Maximum atomic spin moments of crystals of three elements

For 16 crystals of three elements, the table gives maximum atomic spin moments as calculated with LDA in SIESTA. Relaxation of the structures was done separately, with r2SCAN. The formula alone fixes the mean atomic mass, so it is not a result of the calculations.

```json
[
  {"crystal": "Ga2CoIr", "structure": "P4/mmm", "max. spin moment of an atom (μB)": 0.00, "mean atomic mass (u)": 97.65},
  {"crystal": "NiCu3O4", "structure": "Fmmm", "max. spin moment of an atom (μB)": 0.00, "mean atomic mass (u)": 39.17},
  {"crystal": "CaRhO3", "structure": "Cmcm", "max. spin moment of an atom (μB)": 0.33, "mean atomic mass (u)": 38.20},
  {"crystal": "CuSnO3", "structure": "R-3", "max. spin moment of an atom (μB)": 0.58, "mean atomic mass (u)": 46.05},
  {"crystal": "VMoO5", "structure": "P4/n", "max. spin moment of an atom (μB)": 0.60, "mean atomic mass (u)": 32.41},
  {"crystal": "Ca2RuO4", "structure": "Cmce", "max. spin moment of an atom (μB)": 0.72, "mean atomic mass (u)": 35.03},
  {"crystal": "VWO5", "structure": "Pmn2_1", "max. spin moment of an atom (μB)": 0.73, "mean atomic mass (u)": 44.97},
  {"crystal": "TiVO4", "structure": "Pnc2", "max. spin moment of an atom (μB)": 0.92, "mean atomic mass (u)": 27.13},
  {"crystal": "VSnO4", "structure": "Pnc2", "max. spin moment of an atom (μB)": 0.94, "mean atomic mass (u)": 38.94},
  {"crystal": "CoCu2Ag", "structure": "P3m1", "max. spin moment of an atom (μB)": 1.60, "mean atomic mass (u)": 73.47},
  {"crystal": "KCoF3", "structure": "P4/mmm", "max. spin moment of an atom (μB)": 2.58, "mean atomic mass (u)": 31.01},
  {"crystal": "MnFeSb", "structure": "P-62m", "max. spin moment of an atom (μB)": 3.10, "mean atomic mass (u)": 77.51},
  {"crystal": "MnNi6Sn", "structure": "Fm-3m", "max. spin moment of an atom (μB)": 3.13, "mean atomic mass (u)": 65.73},
  {"crystal": "MnSiN2", "structure": "Pna2_1", "max. spin moment of an atom (μB)": 4.10, "mean atomic mass (u)": 27.76},
  {"crystal": "MnCd3Te4", "structure": "Pmm2", "max. spin moment of an atom (μB)": 4.33, "mean atomic mass (u)": 112.82},
  {"crystal": "Cs2MnTe2", "structure": "Ibam", "max. spin moment of an atom (μB)": 4.52, "mean atomic mass (u)": 115.19}
]
```

Across this table, maximum atomic spin moment and mean atomic mass are not clearly related. The 5 crystals that contain manganese have a mean maximum atomic spin moment of 3.84 μB, the others one of 0.82 μB.